Table of formation energy, volume per atom and maximum atomic spin moment for crystals of space group I422

This table lists the formation energy, volume per atom and maximum atomic spin moment of 15 crystals of space group I422, calculated with PBE in VASP. No calculation is needed for the mean atomic mass, since the formula fixes it.

| crystal | formation energy (eV/atom) | mean atomic mass (u) | volume per atom (Å³) | max. spin moment of an atom (μB) |
|---|---|---|---|---|
| Co10B4TeC | -0.05 | 48.26 | 9.4 | 0.43 |
| LiCr2InF8 | -2.40 | 31.48 | 12.2 | 3.66 |
| V10NiSnSb4 | -0.06 | 73.37 | 15.9 | 0.00 |
| V10CoBiSb4 | 0.03 | 79.02 | 16.1 | 0.29 |
| Ti10FeSb5 | -0.47 | 71.46 | 18.0 | 1.51 |
| MnFeSn4 | 0.01 | 97.60 | 19.6 | 2.59 |
| Zr10NiSnAs4 | -0.76 | 86.83 | 19.7 | 0.00 |
| Nb10FeBi4Sb | 0.09 | 121.41 | 19.8 | 2.14 |
| Zr10MnSnAs4 | -0.71 | 86.60 | 19.9 | 2.09 |
| Hf10MnSb5 | -0.44 | 153.04 | 21.1 | 1.93 |
| Hf10CrSb5 | -0.41 | 152.86 | 21.2 | 0.28 |
| Hf10VSb5 | -0.42 | 152.79 | 21.3 | 0.00 |
| Zr10CrSb5 | -0.59 | 98.31 | 21.8 | 1.07 |
| Hf10CoBi4Sb | -0.20 | 175.09 | 21.9 | 0.81 |
| Hf10NiBi5 | -0.14 | 180.53 | 22.2 | 0.00 |

Nb10FeBi4Sb comes out on top for formation energy with 0.09 eV/atom, while LiCr2InF8 sits at the bottom with -2.40 eV/atom. The mean atomic mass doesn't follow the formation energy in any obvious pattern across this table. The mean formation energy is -1.13 eV/atom across the 3 crystals that contain chromium, compared with -0.26 eV/atom across the others.